For 13 crystals that contain aluminium, we calculated the maximum zone-centre phonon frequency without LO shift, effective hole mass and shear modulus with PBEsol, using VASP 6.6.1. The results are collected in the table below.

| crystal | max. phonon at Γ, no LO shift (cm⁻¹) | hole mass (mₑ) | shear modulus (GPa) |
|---|---|---|---|
| Sc4AlGaN6 (C2/m) | 660 | 0.427 | 143.77 |
| Al2CO (R-3m) | 759 | 0.619 | 128.70 |
| Na2AlCoO4 (C2/m) | 610 | 4.767 | 98.11 |
| ScAlB2N4 (P-42m) | 865 | 1.481 | 66.45 |
| Al2PN (Pmc2_1) | 665 | 0.441 | 63.81 |
| AlGaInP3 (Cm) | 424 | 0.247 | 42.55 |
| Al3Ga2As4P (I-4m2) | 423 | 0.193 | 42.14 |
| Al5SbAs3P (Cm) | 417 | 0.330 | 37.90 |
| Al2Ga2SbAs3 (R3m) | 356 | 0.093 | 36.38 |
| ZnAlAsSe (R3m) | 364 | 0.234 | 34.21 |
| AlIn2As2P (I-4m2) | 354 | 0.110 | 32.46 |
| AlAuS2 (P6_3/mmc) | 502 | 0.608 | 31.32 |
| MgZnAl4Te8 (F-43m) | 324 | 0.409 | 21.46 |

At the top of the range in shear modulus sits Sc4AlGaN6 with 143.77 GPa, and at the bottom MgZnAl4Te8 with 21.46 GPa. As a rule, the maximum zone-centre phonon frequency without LO shift tends to be higher where the shear modulus is higher. Compare Sc4AlGaN6 and ScAlB2N4: Sc4AlGaN6 has a higher shear modulus, 143.77 GPa against 66.45 GPa, and still its maximum zone-centre phonon frequency without LO shift of 660 cm⁻¹ is lower than the 865 cm⁻¹ of ScAlB2N4. For the 3 entries that contain nitrogen, the shear modulus averages 91.34 GPa. The remaining entries average 50.52 GPa.